The table below lists the maximum gap near the Fermi level, defect formation energy and maximum atomic spin moment of 7 point defects in crystals that contain aluminium, as calculated with PBE+D3(BJ) in GPAW 26.7.0.

| crystal | crystal structure | defect | max. gap near the Fermi level (eV) | defect formation energy (eV) | max. spin moment of an atom (μB) |
|---|---|---|---|---|---|
| AlCl3 | C2/m | Cl vacancy (site 1 of 2), −1.5% biaxial strain in the (001) plane, cell of 31 atoms | 2.439 | 1.802 | 0.10 |
| Al2SeS | R3m | Al vacancy (next to 1 Al and 3 Se), cell of 27 atoms | 1.643 | 2.569 | 0.03 |
| Al2Se2BrCl | Pmm2 | Al vacancy (next to 2 Cl and 4 Se), −1.2% biaxial strain in the (001) plane, cell of 23 atoms | 1.627 | 3.524 | 0.18 |
| AlPS4 | P222 | Al vacancy (site 1 of 2), cell of 23 atoms | 1.367 | 4.148 | 0.21 |
| MgAl2SiO6 | P-3m1 | Mg vacancy, cell of 39 atoms | 0.992 | 9.219 | 0.20 |
| ZnAl2SiO6 | P-3m1 | Zn vacancy, cell of 39 atoms | 0.592 | 5.492 | 0.16 |
| AlBPN | P-6m2 | P vacancy, +1.5% biaxial strain in the (0001) plane, cell of 47 atoms | 0.371 | 6.161 | 0.16 |

The defect formation energy is highest for the Mg vacancy in MgAl2SiO6, with 9.219 eV, and lowest for the Cl vacancy in AlCl3, with 1.802 eV. As a rule, those crystals whose defect formation energy is higher have a maximum gap near the Fermi level that is smaller. Not every crystal fits. The Mg vacancy in MgAl2SiO6 has a higher defect formation energy than the Zn vacancy in ZnAl2SiO6 (9.219 eV against 5.492 eV), but a larger maximum gap near the Fermi level (0.992 eV against 0.592 eV).

Only neutral defects are treated, and the energies assume that atoms are exchanged with the pure elements.